**Overview of effective electron mass, effective hole mass and band gap for crystals that contain phosphorus**

For 13 crystals that contain phosphorus we calculated the effective electron mass, effective hole mass and band gap with rSCAN in GPAW, and the results are in the table below. The crystal structures had been relaxed with r2SCAN before these calculations.

| crystal | structure | electron mass (mₑ) | hole mass (mₑ) | band gap (eV) |
|---|---|---|---|---|
| AlGa3Sb2P2 | Cm | 0.12 | 0.18 | 0.4 |
| Lu2BeP2S | P-6m2 | 0.57 | 0.43 | 1.2 |
| AlGa2In3P6 | Pm | 0.13 | 0.25 | 1.6 |
| BeIn2P2S | P-6m2 | 0.38 | 0.37 | 0.5 |
| Al6As5P | Pm | 0.31 | 0.28 | 1.7 |
| Ga4In2As3P3 | Cm | 0.08 | 0.16 | 0.9 |
| Sc2BeP2S | P-6m2 | 0.65 | 0.43 | 0.7 |
| Ga5As3P2 | Imm2 | 0.08 | 0.18 | 1.4 |
| Al4Cu2AsPSe4 | C222 | 0.26 | 0.49 | 1.2 |
| AlB2PN2 | I-4m2 | 0.36 | 0.39 | 1.5 |
| Al2Ga6AsP7 | P3m1 | 0.30 | 0.35 | 1.6 |
| In5As3P2 | Imm2 | 0.03 | 0.07 | 0.3 |
| BeAl2P2S | P-6m2 | 0.36 | 0.42 | 0.7 |

We see no clear connection between the band gap and the effective hole mass here. Of all crystals in the table, Al6As5P has the largest band gap (1.7 eV) and In5As3P2 the smallest band gap (0.3 eV).

These results don't settle whether each crystal can be made. Some of them have only ever existed on paper.